**Calculated band gap and mean nearest-neighbour distance for crystals that contain tin**

What follows is a table of 10 crystals that contain tin. The band gap and mean nearest-neighbour distance in it were calculated at the PBE level with CP2K.

| crystal | structure | band gap (eV) | mean nearest-neighbour distance (Å) |
|---|---|---|---|
| Zr2HfSnO8 | C222 | 3.71 | 2.0750 |
| Sr2HfSnO6 | P4/m | 2.95 | 2.1940 |
| ScTaSn2O6 | Pmm2 | 1.74 | 2.0111 |
| SiSnC2 | I-42d | 1.44 | 1.9842 |
| SnCO4 | C2/m | 1.18 | 1.5359 |
| GeSnTeS | Cm | 0.50 | 2.6820 |
| CaSn | Cmcm | 0.00 | 3.1204 |
| Ca2SnPbO6 | P4/mmm | 0.00 | 2.2326 |
| AgAuSn2 | P-3m1 | 0.00 | 2.8656 |
| Si4Ge3Sn3 | Imm2 | 0.00 | 2.5177 |

Among the 5 crystals that contain oxygen, the mean band gap is 1.92 eV. The remaining crystals give 0.39 eV. There is a general tendency for the mean nearest-neighbour distance to be smaller when the band gap is larger, but it is a tendency, not a strict rule. Compare Zr2HfSnO8 with SnCO4. Although Zr2HfSnO8 has the larger band gap, 3.71 eV against 1.18 eV, its mean nearest-neighbour distance of 2.0750 Å is larger than that of SnCO4, 1.5359 Å.

With PBE, calculated band gaps are usually smaller than the measured values. Keep in mind that calculations like these do not tell you whether all of these crystals can be made. Some of them exist only on paper.